# Change in volume per atom, maximum gap near the Fermi level, maximum atomic spin moment and distance to the site's neighbours for bismuth-doped crystals

The table below lists the change in volume per atom, maximum gap near the Fermi level, maximum atomic spin moment and distance to the site's neighbours of 15 bismuth-doped crystals. All values were calculated with HSE06 in the unnamed code.

```
crystal	crystal structure	defect	change in volume (%)	max. gap near the Fermi level (eV)	max. spin moment of an atom (μB)	mean distance to neighbours (Å)
SiO2	I-42d	Bi-doped, cell of 48 atoms	2.9	4.068	0.2	2.08
MgSiO3	C2/c	Bi-doped, cell of 40 atoms	6.0	3.134	0.2	2.08
ZrSiO4	I4_1/amd	Bi-doped, cell of 48 atoms	3.7	2.558	0.2	2.02
PbTiO3	P2_1/m	Bi-doped, cell of 30 atoms	1.1	2.319	0.2	2.47
GeO2	P3_121	Bi-doped, cell of 27 atoms	5.4	2.278	0.2	2.08
SiN2	Pa-3	Bi-doped, cell of 48 atoms	4.7	2.265	0.2	2.18
Hf2CN4	P-3m1	Bi-doped, cell of 28 atoms	2.4	2.231	0.2	2.20
ZnS	wurtzite	Bi-doped, cell of 36 atoms	3.0	2.157	0.3	2.75
MgSe	wurtzite	Bi-doped, cell of 48 atoms	1.9	1.508	0.4	2.95
CaTiGeO5	C2/c	Bi-doped, cell of 32 atoms	2.7	1.502	0.3	2.07
ZnTe	wurtzite	Bi-doped, cell of 36 atoms	2.7	1.476	0.3	3.06
AlAgTe2	I-42d	Bi-doped, cell of 32 atoms	0.6	0.949	0.3	2.81
Cu2ZnSnS4	I-4	Bi-doped, cell of 40 atoms	1.1	0.831	0.1	2.60
CdSiP2	I-42d	Bi-doped, cell of 40 atoms	1.3	0.535	0.2	2.76
AgInTe2	I-42d	Bi-doped, cell of 32 atoms	0.4	0.498	0.3	2.91
```

The maximum gap near the Fermi level runs from 0.498 eV for Bi-doped AgInTe2 up to 4.068 eV for Bi-doped SiO2. There is a tendency here: a larger maximum gap near the Fermi level usually goes along with a larger change in volume per atom. Bi-doped PbTiO3 and Bi-doped CaTiGeO5 go against this. With 2.319 eV, Bi-doped PbTiO3 has the larger maximum gap near the Fermi level (for Bi-doped CaTiGeO5 it is 1.502 eV), but the change in volume per atom of Bi-doped PbTiO3, 1.1 %, is smaller than that of Bi-doped CaTiGeO5, 2.7 %. Bi-doped PbTiO3 and Bi-doped GeO2 are close in maximum gap near the Fermi level, 2.319 eV against 2.278 eV, yet they differ clearly in change in volume per atom, 1.1 % against 5.4 %. The crystals that contain oxygen, 6 in all, have a mean maximum gap near the Fermi level of 2.643 eV, while the other crystals have a mean of 1.383 eV.